Density, Debye temperature, elastic constant C44 and shear modulus of crystals of space group Fm-3m that contain bromine, calculated values

I computed the density, Debye temperature, elastic constant C44 and shear modulus for 8 crystals of space group Fm-3m that contain bromine with MACE-MPA-0, using MACE, and collect the results in the following table.

| crystal | density (g/cm³) | elastic Debye temperature (K) | C44 (GPa) | shear modulus (GPa) |
|---|---|---|---|---|
| Rb2TeBr6 | 3.7 | 107 | 5 | 4.40 |
| Rb2SeBr6 | 3.7 | 115 | 6 | 4.89 |
| Rb2SnBr6 | 3.8 | 114 | 5 | 5.02 |
| Rb2PtBr6 | 4.4 | 121 | 5 | 6.34 |
| KBa2BrO6 | 5.3 | 350 | 26 | 36.25 |
| Ba2NaBrO6 | 5.5 | 366 | 42 | 39.58 |
| Ba2LiBrO6 | 5.6 | 387 | 61 | 43.30 |
| NaSr2BrO6 | 4.9 | 457 | 43 | 50.65 |

Crystals with a higher density mostly have a higher shear modulus as well. I note an exception in Ba2NaBrO6 and NaSr2BrO6: Ba2NaBrO6 has the higher density (5.5 g/cm³, against 4.9 g/cm³ for NaSr2BrO6), while its shear modulus of 39.58 GPa is lower than the 50.65 GPa of NaSr2BrO6.